In this example we computed the maximum shift of a host atom, defect formation energy and outward shift of the neighbours of 7 copper vacancies in crystals that contain selenium. Every calculation used r2SCAN and was run in the unnamed plane-wave code.

```
crystal	crystal structure	defect	max. shift of a host atom (Å)	defect formation energy (eV)	mean outward shift of neighbours (Å)
Cu3Se2	P-42_1m	Cu vacancy (7-fold site), cell of 29 atoms	0.08	0.47	-0.1
Cu2HgSnSe4	I-42m	Cu vacancy, cell of 31 atoms	0.13	0.50	-0.1
Cu6SeS5	P3m1	Cu vacancy (site 1 of 6), cell of 35 atoms	0.12	0.54	-0.1
GaCuHg2Se4	I-42m	Cu vacancy, cell of 31 atoms	0.10	0.69	-0.1
GaCuSiSe4	I-4	Cu vacancy, cell of 34 atoms	0.14	0.93	-0.1
CuRh2Se4	spinel	Cu vacancy, cell of 27 atoms	0.04	0.94	0.0
TaCu3Se4	P-43m	Cu vacancy, cell of 31 atoms	0.05	1.06	0.0
```

The outward shift of the neighbours and the maximum shift of a host atom tended to move in opposite directions. Crystals whose outward shift of the neighbours was larger mostly had a maximum shift of a host atom that was smaller. Looking down the maximum shift of a host atom column, we found the largest value for the Cu vacancy in GaCuSiSe4 (0.14 Å) and the smallest for the Cu vacancy in CuRh2Se4 (0.04 Å).

Each defect was neutral, and each defect energy was taken relative to the pure elements with which atoms were exchanged.